Calculated elastic constant C44, elastic constant C33 and longitudinal speed of sound for crystals of space group P6_3mc

The table lists the elastic constant C44, elastic constant C33 and longitudinal speed of sound of 9 crystals of space group P6_3mc, calculated with SevenNet-l3i5 in SevenNet.

```
crystal   C44 (GPa)  C33 (GPa)  longitudinal speed of sound (km/s)
Hg2SeS         11.3         72                                2.92
ScCdGe         28.6         85                                3.92
MgZnSe2        14.3         86                                4.18
Ga2InP3        29.4        135                                5.08
Ga2InN3        61.2        293                                6.28
Mg2Ge3O8       49.9        192                                7.11
TiSiC2         41.3        240                                8.30
VSiC2          44.2        323                                9.02
B4P3N         111.1        480                               10.58
```

As a tendency, the elastic constant C33 increases with the longitudinal speed of sound, so crystals with a higher longitudinal speed of sound mostly show a higher elastic constant C33. Mg2Ge3O8 goes against this tendency: its longitudinal speed of sound is higher than that of Ga2InN3 (7.11 km/s against 6.28 km/s), yet its elastic constant C33 is lower (192 GPa against 293 GPa).